# Table of bulk modulus, Young's modulus and formation energy for crystals that contain calcium

This step of the workflow collects the bulk modulus, Young's modulus and formation energy of 18 crystals that contain calcium, each calculated with SevenNet-l3i5 using SevenNet.

```
crystal      structure  bulk modulus (GPa)  Young's modulus (GPa)  formation energy (eV/atom)
SrCaHf2O4F4         Pm              121.33                    135                     −3.5776
BaCaHf2O6         Pmm2              144.53                    193                     −3.3260
BaCaZr2O6       P4/mmm              151.97                    185                     −3.1467
SrCa3O4           R-3m               96.45                    156                     −2.8816
CaHgF4            Cmmm               60.87                     35                     −2.6780
CaTi2GeO6        Fm-3m              190.52                    246                     −2.5157
Ca3ZnO4          Pm-3m              117.45                    174                     −2.4863
Ca2ZrPbO6       P4/mmm              133.21                    163                     −2.2641
Ca2MgTeO6        Fm-3m              128.47                    199                     −2.2228
Ca2AgO3           C2/m               83.54                    116                     −1.9843
CaZn2O3             C2              102.43                     69                     −1.8695
CaLaRu2O6        Fm-3m              166.53                    126                     −1.8106
Ca9Ge2SnO3       P-3m1               61.13                     87                     −1.5871
BaCa2PbO        P4/mmm               34.28                     46                     −1.4064
Ca3MgO           Pm-3m               30.92                     50                     −1.1576
Ca4TeCI2          C2/m               21.52                     33                     −1.0908
BaCa4Si3        P4/mmm               37.73                     49                     −0.4194
Na4CaCS          P-6m2               33.21                     17                     −0.0254
```

Across most of the table, the crystals with a higher bulk modulus are also the ones with a higher Young's modulus. This does not hold for CaLaRu2O6 and Ca3ZnO4. Although CaLaRu2O6 has the higher bulk modulus of the two (166.53 GPa against 117.45 GPa), its Young's modulus is lower, at 126 GPa against 174 GPa. Among the crystals, 14 contain oxygen. Their mean Young's modulus is 139 GPa, compared with 34 GPa for the remaining ones.